# On the elastic constant C13 and density of crystals of four elements

Below are elastic constant C13 and density of 12 crystals of four elements, all computed with SevenNet-l3i5 using SevenNet.

| crystal | structure | C13 (GPa) | density (g/cm³) |
|---|---|---|---|
| CaCdGeP2 | P6_3mc | 26.33 | 4.0 |
| AlGa3In2As6 | P3m1 | 34.22 | 4.9 |
| Mg2ZnCdS4 | P4/mmm | 55.36 | 4.0 |
| Mg4SiSnO8 | P3m1 | 57.18 | 3.8 |
| LaAlGa2S6 | P4/mmm | 58.03 | 3.9 |
| MgZnSi2O6 | R3 | 74.03 | 4.4 |
| Zn4SiGeO8 | P3m1 | 77.27 | 5.1 |
| BaTaNO2 | P4/mmm | 89.77 | 8.5 |
| ZnCdCuO3 | P3m1 | 94.22 | 5.9 |
| AlGaCu2O4 | P-3m1 | 106.01 | 5.5 |
| Zr3Al3PdRh2 | P-62m | 125.87 | 7.0 |
| AlGa2AsN4 | P-42m | 126.72 | 5.1 |

Broadly, a crystal with a higher density also has a higher elastic constant C13. This does not hold for BaTaNO2 and AlGa2AsN4. Although BaTaNO2 has the higher density (8.5 g/cm³ against 5.1 g/cm³), its elastic constant C13 of 89.77 GPa is lower than the 126.72 GPa of AlGa2AsN4. The density spans from 3.8 g/cm³ for Mg4SiSnO8 to 8.5 g/cm³ for BaTaNO2.

Such calculations do not establish that each crystal can be made, and some of them exist only on paper.